Values of minimum direct gap, density and volume per atom for crystals of two elements

This table covers 10 crystals of two elements. For each it gives minimum direct gap, density and volume per atom, as calculated with PBEsol+D3 using SIESTA.

```
crystal  structure  minimum direct gap (eV)  density (g/cm³)  volume per atom (Å³)
SiO2      P6_3/mmc                     6.10            1.918                  17.3
SiO2        P6_222                     5.92            2.421                  13.7
SiC       wurtzite                     3.83            3.196                  10.4
GeS2         I-42d                     2.32            3.421                  22.1
AlAs      wurtzite                     1.85            3.688                  22.9
SnS2         I-42d                     1.42            3.966                  25.5
SnS2        P6_3mc                     1.20            4.618                  21.9
MgI2        P6_3mc                     3.78            4.623                  33.3
MgTe     NiAs type                     2.02            4.893                  25.8
InTe      P6_3/mmc                     0.27            5.776                  34.8
```

At 34.8 Å³, the volume per atom of InTe is the largest here. The volume per atom of SiC, 10.4 Å³, is the smallest. Most pairs of crystals follow one pattern. The one with the higher density also has the larger volume per atom.

One exception is SiC against SiO2 (P6_3/mmc). SiC has the higher density (3.196 g/cm³ against 1.918 g/cm³), but its volume per atom is smaller: 10.4 Å³ against 17.3 Å³. To get the density, divide the mean atomic mass in u by the volume per atom in Å³. Then multiply by 1.6605. The result is in g/cm³. Of these crystals, 3 contain silicon. Their mean volume per atom is 13.8 Å³, against 26.6 Å³ for the others. For density, SnS2 (P6_3mc) and MgI2 are close, at 4.618 g/cm³ and 4.623 g/cm³. For volume per atom they are far apart, at 21.9 Å³ and 33.3 Å³.